The table lists the minimum direct gaps of 16 crystals that contain sulfur, calculated with WC in GPAW 26.7.0. The geometries come from a prior relaxation with r2SCAN. The mean atomic mass is not a calculated result. It follows from the chemical formula.

| crystal | mean atomic mass (u) | minimum direct gap (eV) |
|---|---|---|
| BeS (zinc blende) | 20.54 | 5.503 |
| Rb2PbSeSO6 (R-3m) | 53.20 | 3.074 |
| ZnS (P6_3mc) | 48.72 | 2.009 |
| ZnS (zinc blende) | 48.72 | 1.995 |
| Mg3ZnS4 (C2/m) | 33.32 | 1.909 |
| Mg2TeS (P3m1) | 52.07 | 1.336 |
| Zn2SeS (P3m1) | 60.45 | 1.325 |
| Mg6TeSe3S2 (P3m1) | 47.87 | 1.275 |
| CdPb2S3 (Immm) | 103.83 | 1.204 |
| BaMoS4 (I4_1/a) | 60.25 | 1.118 |
| Zn2CdSeS2 (P3m1) | 64.38 | 1.071 |
| AgGaS2 (I-42d) | 60.43 | 0.956 |
| Cd3TeS2 (Cmc2_1) | 88.16 | 0.810 |
| GaCuS2 (I-42d) | 49.35 | 0.787 |
| InTlS2 (I4/mcm) | 95.83 | 0.728 |
| ZnHgS2 (Cm) | 82.52 | 0.428 |

Crystals with larger minimum direct gaps mostly have lower mean atomic masses. Rb2PbSeSO6 and Mg6TeSe3S2 go against this. Rb2PbSeSO6 has the larger minimum direct gap (3.074 eV against 1.275 eV), yet its mean atomic mass, 53.20 u, is higher than that of Mg6TeSe3S2, 47.87 u. The tendency likewise fails for Zn2SeS and GaCuS2. With 1.325 eV against 0.787 eV, Zn2SeS has the larger minimum direct gap, while its mean atomic mass (60.45 u) is higher than that of GaCuS2 (49.35 u). BeS has the largest minimum direct gap in the table (5.503 eV), and ZnHgS2 has the smallest minimum direct gap (0.428 eV).